**Copper interstitials: maximum shift of a host atom and defect formation energy**

This table holds maximum shift of a host atom and defect formation energy of 10 copper interstitials. Each value is an LDA result from VASP.

| crystal | crystal structure | defect | max. shift of a host atom (Å) | defect formation energy (eV) |
|---|---|---|---|---|
| BP | wurtzite | Cu interstitial, cell of 37 atoms | 0.08 | 4.57 |
| Mg2TiGeO6 | R3 | Cu interstitial, cell of 41 atoms | 0.30 | 4.08 |
| MgZn4CdO6 | R3 | Cu interstitial, cell of 25 atoms | 1.69 | 3.50 |
| Ge3N4 | P6_3/m | Cu interstitial, cell of 29 atoms | 0.44 | 3.25 |
| K2Se | antifluorite | Cu interstitial, cell of 25 atoms | 1.46 | 2.63 |
| InN | wurtzite | Cu interstitial, cell of 37 atoms | 0.16 | 2.61 |
| SnF2 | P2_12_12_1 | Cu interstitial, cell of 25 atoms | 2.27 | 2.48 |
| MgTe | zinc blende | Cu interstitial, cell of 33 atoms | 0.04 | 2.34 |
| In6Sb2As3P | Pmm2 | Cu interstitial, cell of 25 atoms | 0.17 | 1.48 |
| Se | P3_121 | Cu interstitial, cell of 28 atoms | 0.37 | 1.24 |

The Cu interstitial in SnF2 has the largest maximum shift of a host atom in the table, 2.27 Å. The Cu interstitial in MgTe has the smallest, 0.04 Å. No clear link between maximum shift of a host atom and defect formation energy appears here. Each defect is neutral, and its energy counts atoms exchanged with the pure elements.